This memo reports the electron affinity, mean nearest-neighbour distance and band gap of 12 films that contain oxygen. All values were calculated with r2SCAN using VASP.

```
crystal        crystal structure    film  electron affinity (eV)  mean nearest-neighbour distance (Å)  band gap (eV)
LaLuO3(11-20)               P3m1   5.6 Å                     1.2                               2.1795           2.96
LaLuY2O6(010)                 Cm   5.5 Å                     1.3                               2.1643           2.84
LaCuSO(100)               P4/nmm   7.9 Å                     2.1                               2.2660           1.86
KIO3(11-20)                  R3m   6.2 Å                     2.5                               1.9874           3.94
Ba2MgSO6(110)              Fm-3m   5.5 Å                     2.9                               1.9219           1.99
Sr2PdO3(010)                Immm   7.9 Å                     3.0                               2.1688           0.37
ScGaO3(001)                 Pnma   5.0 Å                     3.3                               1.9343           3.44
Ta2O5(010)                  Pmmn   6.5 Å                     3.5                               1.9279           2.37
ZnO(110)             zinc blende   8.0 Å                     4.5                               1.9206           1.61
Ag2SO4(010)                 Fddd  11.3 Å                     4.7                               1.7312           1.70
LuVO4(001)                I4_1/a   8.2 Å                     4.8                               1.8100           2.92
Ag2CO3(001)               P2_1/m  14.8 Å                     5.4                               1.5781           1.10
```

The mean nearest-neighbour distance ranges from 1.5781 Å for Ag2CO3(001) to 2.2660 Å for LaCuSO(100). The electron affinity tends to decrease as the mean nearest-neighbour distance increases. Crystals whose mean nearest-neighbour distance is larger mostly show a smaller electron affinity. One exception is Sr2PdO3(010), compared with KIO3(11-20). Although the mean nearest-neighbour distance of Sr2PdO3(010) is larger (2.1688 Å against 1.9874 Å), its electron affinity (3.0 eV) is larger than that of KIO3(11-20) (2.5 eV).